### Calculated shear modulus, bulk modulus and mean nearest-neighbour distance for crystals of space group I222

Below are the shear modulus, bulk modulus and mean nearest-neighbour distance of 7 crystals of space group I222. They were calculated with UPET, using PET-OMat-S. The mean atomic mass was not a result of the calculations. It followed directly from the formula.

| crystal | shear modulus (GPa) | bulk modulus (GPa) | mean atomic mass (u) | mean nearest-neighbour distance (Å) |
|---|---|---|---|---|
| BaHg2SnSe4 | 13.3 | 29.92 | 121.6 | 2.734 |
| Li2VSe2 | 11.8 | 27.74 | 44.6 | 2.520 |
| K4MnZnTe4 | 7.8 | 16.51 | 78.7 | 3.067 |
| BaTiAg2S4 | 14.3 | 35.52 | 66.1 | 2.462 |
| Ba4MgZnAs4 | 17.8 | 35.87 | 93.9 | 2.927 |
| Li6MnCoN4 | 61.9 | 91.38 | 17.6 | 1.994 |
| K4CrCuS4 | 10.6 | 25.51 | 40.0 | 2.684 |

- K4MnZnTe4 had the largest mean nearest-neighbour distance in the table (3.067 Å), and Li6MnCoN4 had the smallest mean nearest-neighbour distance (1.994 Å).
- Crystals with a larger mean nearest-neighbour distance mostly had a higher mean atomic mass as well.
- Against this tendency, the mean atomic mass of K4MnZnTe4 (78.7 u) was lower than that of BaHg2SnSe4 (121.6 u), even though its mean nearest-neighbour distance was larger (3.067 Å against 2.734 Å).